## Crystals of four elements: calculated band gap, effective hole mass and density

The band gap, effective hole mass and density of 11 crystals of four elements were obtained from PBE calculations performed with ABINIT 10.8.3 and are collected in the table.

```
crystal     structure  band gap (eV)  hole mass (mₑ)  density (g/cm³)
Zr2HfSiO8         I-4          4.094           2.207              6.6
Y2TaNbO8           C2          3.683           1.813              6.4
ScAlInN3         P3m1          1.690           0.693              5.8
Sr2YSbO6        Fm-3m          3.579           1.354              5.4
Ti2SiSnO8       I-4m2          2.303           1.455              4.6
LaScAl2O6       P-3m1          3.554           1.755              4.6
Zr2TiSiO8       I-4m2          3.559           4.282              4.5
RbPbI2Br       P4/mmm          1.488           0.160              4.3
Li2ScSbS4        C2/m          1.186           0.598              3.3
Al6SbAs2P3       P3m1          0.423           0.282              3.1
Sc3CuTe2S3      P-62m          0.902           0.578              3.1
```

The mean density is 5.3 g/cm³ for the 6 crystals that contain oxygen and 3.9 g/cm³ for those that do not. A larger band gap is, in most cases, accompanied by a higher density. Not every pair fits. For Zr2TiSiO8 the band gap is 3.559 eV and the density is 4.5 g/cm³. For ScAlInN3 they are 1.690 eV and 5.8 g/cm³. The density of Zr2TiSiO8 is lower, although its band gap is larger.